# Calculated minimum direct gaps for crystals that contain calcium

Logged here are 6 crystals that contain calcium with their minimum direct gaps, computed at the BLYP level using Quantum ESPRESSO. Before these calculations, all structures were relaxed with r2SCAN. Mean atomic masses are worked out from the formulae alone and are not part of the computed results.

| crystal | structure | mean atomic mass (u) | minimum direct gap (eV) |
|---|---|---|---|
| Ca2ScNbO6 | P4/mmm | 31.40 | 1.5 |
| CaLi2SiO4 | I-42m | 18.25 | 6.2 |
| Na2CaSiO4 | I-42m | 22.27 | 4.7 |
| Ca2ScTaO6 | P4/mmm | 40.21 | 2.1 |
| K2CaSiO4 | I-42m | 26.29 | 3.9 |
| CaCdBiF | P4/nmm | 95.12 | 0.3 |

There is a general tendency in the table for a larger minimum direct gap to go with a lower mean atomic mass, although it does not hold for every pair. Ca2ScTaO6 goes against this: its minimum direct gap is larger than that of Ca2ScNbO6 (2.1 eV against 1.5 eV), yet its mean atomic mass is higher (40.21 u against 31.40 u). The minimum direct gap is largest for CaLi2SiO4 (6.2 eV) and smallest for CaCdBiF (0.3 eV). Splitting the table, the 3 crystals that contain silicon average 4.9 eV in minimum direct gap, and the rest average 1.3 eV.